### Calculated maximum zone-centre phonon frequency without LO shift and volume per atom of crystals of space group Pm that contain silicon

Maximum zone-centre phonon frequency without LO shift and volume per atom, calculated with MACE-MPA-0 in MACE 0.3.16, for 13 crystals of space group Pm that contain silicon. Values are below. Mean atomic mass was taken from the chemical formula. No calculation involved.

| crystal | mean atomic mass (u) | max. phonon at Γ, no LO shift (cm⁻¹) | volume per atom (Å³) |
|---|---|---|---|
| TiNiPd2Si4 | 54 | 342.1 | 14.32 |
| NiPt2IrSi4 | 94 | 415.0 | 14.32 |
| Ni7PtSi6Ge2 | 57 | 390.9 | 12.91 |
| Pd2PtIrSi4 | 89 | 363.8 | 14.87 |
| HfCo3Si4 | 58 | 423.3 | 12.44 |
| Ta3NiSi4 | 89 | 441.8 | 14.48 |
| TaSi5C6 | 33 | 749.5 | 11.23 |
| NiPtIr2Si4 | 94 | 422.5 | 14.15 |
| Pt4Si3Ge | 117 | 364.3 | 15.57 |
| Hf3PtSi4 | 105 | 334.7 | 16.80 |
| Ti3PdSi2Ge2 | 56 | 282.2 | 16.18 |
| Ti4Ni3PtSi4 | 56 | 377.8 | 13.73 |
| Zr4CoNi3Si4 | 59 | 374.8 | 15.06 |

Maximum zone-centre phonon frequency without LO shift and volume per atom tend to move in opposite directions here. There are exceptions. Ta3NiSi4 and Ni7PtSi6Ge2 go against this. Maximum zone-centre phonon frequency without LO shift: 441.8 cm⁻¹ for Ta3NiSi4, 390.9 cm⁻¹ for Ni7PtSi6Ge2. Volume per atom: 14.48 Å³ for Ta3NiSi4, 12.91 Å³ for Ni7PtSi6Ge2. So Ta3NiSi4 has the higher maximum zone-centre phonon frequency without LO shift but the larger volume per atom. For maximum zone-centre phonon frequency without LO shift, TaSi5C6 is at the top with 749.5 cm⁻¹ and Ti3PdSi2Ge2 at the bottom with 282.2 cm⁻¹.

The calculations say nothing about whether each crystal can be made. Some of them exist only on paper.